### Point defects in crystals that contain nickel: density of states near the Fermi level and maximum atomic spin moment

Below are 7 point defects in crystals that contain nickel with their density of states near the Fermi level and maximum atomic spin moment. I computed every value in the unnamed code at the r2SCAN+rVV10 level. I took the crystal structures as relaxed with r2SCAN and did not relax them again.

<table>
<tr><th>crystal</th><th>crystal structure</th><th>defect</th><th>DOS within 0.4 eV of the Fermi level (states/eV per atom)</th><th>max. spin moment of an atom (μB)</th></tr>
<tr><td>Ni8Ge</td><td>I4/mmm</td><td>Ni vacancy (next to 2 Ge and 10 Ni), cell of 26 atoms</td><td>1.046</td><td>0.6</td></tr>
<tr><td>Ni4PdPt2</td><td>R3m</td><td>6.25% Al</td><td>0.812</td><td>1.1</td></tr>
<tr><td>LiNiP2O7</td><td>C2</td><td>P vacancy, cell of 32 atoms</td><td>0.210</td><td>1.6</td></tr>
<tr><td>FeNi</td><td>P4/mmm</td><td>Cr-doped, cell of 32 atoms</td><td>0.702</td><td>3.0</td></tr>
<tr><td>Mn2CoNi9</td><td>P4/mmm</td><td>Fe-doped, cell of 48 atoms</td><td>0.722</td><td>3.7</td></tr>
<tr><td>Mn2Fe3Ni7</td><td>Fmmm</td><td>14.3% Ag</td><td>0.642</td><td>3.7</td></tr>
<tr><td>MnNi4Pd2Pt</td><td>P4mm</td><td>Ir-doped, cell of 32 atoms</td><td>0.907</td><td>3.8</td></tr>
</table>

Knowing the maximum atomic spin moment of a crystal in this table tells little about its density of states near the Fermi level.